Calculated estimated Vickers hardness, formation energy, mean nearest-neighbour distance and density of crystals that contain arsenic

The table lists the estimated Vickers hardness, formation energy, mean nearest-neighbour distance and density of 6 crystals that contain arsenic. All values were calculated with r2SCAN+D3(BJ)-ATM in the unnamed plane-wave code.

| crystal | estimated Vickers hardness (GPa) | formation energy (eV/atom) | mean nearest-neighbour distance (Å) | density (g/cm³) |
|---|---|---|---|---|
| In4SbAs3 (P-43m) | 4 | −0.31 | 2.670 | 5.619 |
| Al2In2SbAsP2 (Pmm2) | 5 | −0.40 | 2.484 | 4.435 |
| In4SbAsP2 (Pmm2) | 4 | −0.29 | 2.609 | 5.271 |
| Al3Sb2As (P3m1) | 5 | −0.31 | 2.564 | 4.111 |
| Ga2SbAs (P3m1) | 6 | −0.28 | 2.505 | 5.476 |
| Al3AsP2 (P3m1) | 7 | −0.68 | 2.377 | 2.859 |

Crystals with a higher estimated Vickers hardness mostly have a smaller mean nearest-neighbour distance. Ga2SbAs and Al2In2SbAsP2 form an exception. Ga2SbAs has the higher estimated Vickers hardness of the two, with 6 GPa against 5 GPa. Its mean nearest-neighbour distance, however, is larger, with 2.505 Å against 2.484 Å. Of the crystals in the table, 3 contain indium. For these, the estimated Vickers hardness averages 4 GPa. For the rest, it averages 6 GPa.